The density and band gap of 12 crystals that contain gallium are tabulated below. I obtained them from calculations with PBEsol, carried out in ABINIT 10.8.3. I derived the mean atomic mass from each formula. It is not an output of the calculations.

| crystal | structure | density (g/cm³) | band gap (eV) | mean atomic mass (u) |
|---|---|---|---|---|
| Al2GaAs2P | Cm | 3.8 | 1.311 | 51 |
| AlGa3AsP3 | Amm2 | 4.0 | 1.190 | 50 |
| GaP | R-3m | 4.1 | 0.680 | 50 |
| Ga3AsP2 | Imm2 | 4.6 | 1.285 | 58 |
| Al2GaSb3 | I-4m2 | 4.7 | 0.687 | 81 |
| Ga5Sb2P3 | R3m | 4.9 | 0.000 | 69 |
| Ga2SbP | I-42d | 5.1 | 0.769 | 73 |
| GaIn3As3P | Pmm2 | 5.3 | 0.000 | 84 |
| Ga4Sb3P | P-43m | 5.3 | 0.000 | 84 |
| GaAgTe2 | I-42d | 6.0 | 0.274 | 108 |
| ZnGa2 | fluorite | 6.4 | 0.000 | 68 |
| GaCo | CsCl type | 9.3 | 0.000 | 64 |

- Of all entries, GaCo shows the highest density (9.3 g/cm³), while Al2GaAs2P shows the lowest density (3.8 g/cm³).
- Sorting the table by band gap puts most crystals in roughly the reverse order by density, so a larger band gap usually means a lower density.
- Not every crystal fits. Compared with Ga5Sb2P3, GaAgTe2 has a larger band gap (0.274 eV versus 0.000 eV) but a higher density (6.0 g/cm³ versus 4.9 g/cm³).
- Taking only the 8 crystals that contain phosphorus, I get a mean density of 4.6 g/cm³, compared with 6.6 g/cm³ for all other entries.

Band gaps from PBEsol usually underestimate the measured values.